### Electron affinity and band gap of films that contain arsenic

The following table gives electron affinity and band gap for 13 films that contain arsenic, as calculated by GPAW 26.7.0 at the PBE0@PBE level. Crystal structures were relaxed with r2SCAN before these calculations.

| crystal | crystal structure | film | electron affinity (eV) | band gap (eV) |
|---|---|---|---|---|
| Al2GaAs3(11-20) | P3m1 | 6.0 Å | 4.4 | 1.6 |
| Al2SbAs(11-20) | R3m | 10.5 Å | 3.9 | 1.8 |
| Al2GaSb2As(010) | Imm2 | 19.1 Å | 3.7 | 1.8 |
| GaB2As3(100) | Imm2 | 7.2 Å | 3.9 | 1.9 |
| AlGaInAs3(010) | Imm2 | 10.3 Å | 3.6 | 2.1 |
| GaAs(11-20) | wurtzite | 6.1 Å | 3.9 | 2.2 |
| AlAs(110) | – | 12 Å, As at the surface | 3.8 | 2.3 |
| Al3As2P(110) | – | 12 Å, P at the surface | 3.8 | 2.3 |
| Al2BAsP2(100) | Imm2 | 7.3 Å | 4.0 | 2.4 |
| In2AsP(11-20) | P3m1 | 8.4 Å | 3.5 | 2.5 |
| Al4SbAs2P(11-20) | P3m1 | 8.2 Å | 3.2 | 2.6 |
| Al4As3P(010) | Cm | 9.9 Å | 3.3 | 3.0 |
| AlIn2AsP2(010) | Cm | 4.1 Å | 3.0 | 3.3 |

Band gap: maximum 3.3 eV for AlIn2AsP2(010), minimum 1.6 eV for Al2GaAs3(11-20). Band gap and electron affinity tend to move in opposite directions across the table. The tendency does not hold for Al2BAsP2(100) compared with Al2GaSb2As(010). Although Al2BAsP2(100) has the larger band gap (2.4 eV, against 1.8 eV for Al2GaSb2As(010)), its electron affinity of 4.0 eV is larger than the 3.7 eV of Al2GaSb2As(010). The 6 crystals that contain phosphorus have a mean band gap of 2.7 eV. For the others, the mean is 2.0 eV.